## Calculated density of states near the Fermi level and distance to the site's neighbours of point defects in crystals that contain cobalt

This table gives density of states near the Fermi level and distance to the site's neighbours for 12 point defects in crystals that contain cobalt. The values are not measured. They were calculated with PBEsol, using the unnamed plane-wave code.

```
crystal     crystal structure                      defect  DOS within 0.4 eV of the Fermi level (states/eV per atom)  mean distance to neighbours (Å)
La2MgCoO6                 R-3  Rh-doped, cell of 40 atoms                                                        0.4                           1.9532
TiCo2             cubic Laves  Ni-doped, cell of 24 atoms                                                        1.4                           2.3293
Co2CuS4                spinel  Ag-doped, cell of 28 atoms                                                        0.5                           2.3613
Co2NiS4                spinel                    12.5% As                                                        0.4                           2.3718
ThCo2Si2               I4/mmm  As-doped, cell of 25 atoms                                                        0.7                           2.3957
TiAlCo2               Heusler  Fe-doped, cell of 32 atoms                                                        0.6                           2.4859
MnCo2Si               Heusler  Sb-doped, cell of 32 atoms                                                        0.4                           2.5061
Co3W                 P6_3/mmc  Pt-doped, cell of 24 atoms                                                        0.8                           2.5693
TaCo3              Cu3Au type  Zr-doped, cell of 32 atoms                                                        1.1                           2.5796
Co3PdSi4                   R3                    6.25% Ga                                                        0.3                           2.6251
Fe9CoPt2                 P2/m                    5.56% Mn                                                        0.8                           2.7075
La3Co4Sn13              Pm-3n  Zn-doped, cell of 40 atoms                                                        0.4                           3.2171
```

For these crystals, the density of states near the Fermi level and the distance to the site's neighbours are not related in any obvious way.